For 7 point defects in crystals that contain cobalt, the outward shift of the neighbours, density of states near the Fermi level and defect formation energy given below were calculated with r2SCAN using the unnamed plane-wave code.

| crystal | crystal structure | defect | mean outward shift of neighbours (Å) | DOS within 0.4 eV of the Fermi level (states/eV per atom) | defect formation energy (eV) |
|---|---|---|---|---|---|
| TiCo6Mo | P-6m2 | Co vacancy (site 1 of 2), cell of 23 atoms | -0.013 | 1.006 | 1.932 |
| TaCo4Ir | F-43m | Ir vacancy, cell of 23 atoms | 0.002 | 0.943 | 3.404 |
| TaCo6Mo | P-6m2 | Co vacancy (site 2 of 2), cell of 23 atoms | -0.015 | 0.892 | 1.882 |
| Nb2Co9W | R3m | Co vacancy (site 3 of 3), cell of 35 atoms | -0.019 | 0.853 | 1.793 |
| ThCoSi3 | I4mm | Th-on-Co antisite, cell of 25 atoms | 0.339 | 0.509 | 7.427 |
| CoNiPt2Si4 | Pm | Co-on-Pt antisite (next to 2 Co, 2 Pt and 6 Si), cell of 32 atoms | -0.072 | 0.258 | 0.676 |
| CoNiSi4 | P4/mmm | Ni vacancy, cell of 23 atoms | -0.051 | 0.214 | 2.874 |

The defect formation energy is highest for the Th-on-Co antisite in ThCoSi3, with 7.427 eV, and lowest for the Co-on-Pt antisite in CoNiPt2Si4, with 0.676 eV. Crystals with a higher defect formation energy generally have a larger outward shift of the neighbours as well. One departure from the trend concerns the Ni vacancy in CoNiSi4 and the Co vacancy in TaCo6Mo. The defect formation energy is 2.874 eV for the Ni vacancy in CoNiSi4 and 1.882 eV for the Co vacancy in TaCo6Mo, while the outward shift of the neighbours is -0.051 Å and -0.015 Å respectively, so the outward shift of the neighbours of the Ni vacancy in CoNiSi4 is smaller.